The following table holds volume per atom, minimum direct gap and density of 11 crystals that contain strontium, as computed with WC in GPAW 26.7.0.

```json
[
  {"crystal": "SrCl2 (Pnnm)", "volume per atom (Å³)": 32.68, "minimum direct gap (eV)": 5.3, "density (g/cm³)": 2.7},
  {"crystal": "Sr4SeS3 (Pm-3m)", "volume per atom (Å³)": 27.52, "minimum direct gap (eV)": 2.3, "density (g/cm³)": 4.0},
  {"crystal": "SrSe (CsCl type)", "volume per atom (Å³)": 26.57, "minimum direct gap (eV)": 1.2, "density (g/cm³)": 5.2},
  {"crystal": "SrMg2As2 (P-3m1)", "volume per atom (Å³)": 24.66, "minimum direct gap (eV)": 1.5, "density (g/cm³)": 3.9},
  {"crystal": "SrAsH (R3m)", "volume per atom (Å³)": 21.43, "minimum direct gap (eV)": 1.5, "density (g/cm³)": 4.2},
  {"crystal": "SrLiGaP2 (I-4m2)", "volume per atom (Å³)": 19.50, "minimum direct gap (eV)": 0.8, "density (g/cm³)": 3.9},
  {"crystal": "BaSrZr2O6 (Fm-3m)", "volume per atom (Å³)": 14.32, "minimum direct gap (eV)": 3.2, "density (g/cm³)": 5.8},
  {"crystal": "BaSrHf2O6 (Fm-3m)", "volume per atom (Å³)": 14.21, "minimum direct gap (eV)": 3.6, "density (g/cm³)": 7.9},
  {"crystal": "SrTaNO2 (P4mm)", "volume per atom (Å³)": 13.32, "minimum direct gap (eV)": 1.0, "density (g/cm³)": 7.8},
  {"crystal": "Sr2ZrTiO6 (I4/m)", "volume per atom (Å³)": 12.74, "minimum direct gap (eV)": 2.7, "density (g/cm³)": 5.3},
  {"crystal": "BaSrTi2O6 (Fm-3m)", "volume per atom (Å³)": 12.26, "minimum direct gap (eV)": 1.8, "density (g/cm³)": 5.6}
]
```

We see a general tendency for a higher density to go with a smaller volume per atom. Compare SrSe with SrLiGaP2: the density of SrSe is higher (5.2 g/cm³ against 3.9 g/cm³), and still its volume per atom is larger, at 26.57 Å³ against 19.50 Å³. SrSe has more volume per atom than SrLiGaP2 and still comes out denser. Its atoms weigh 83.30 u on average, against 45.25 u in SrLiGaP2. Since density is mean atomic mass over volume per atom, this difference in mass decides the comparison. Among these crystals, 5 contain oxygen. Their density averages 6.5 g/cm³, while the rest average 4.0 g/cm³. Among these crystals, BaSrHf2O6 shows the highest density (7.9 g/cm³), while SrCl2 shows the lowest (2.7 g/cm³). Replacing one element by the next heavier member of its group raises the density each time: BaSrTi2O6 5.6 g/cm³, BaSrZr2O6 5.8 g/cm³, BaSrHf2O6 7.9 g/cm³.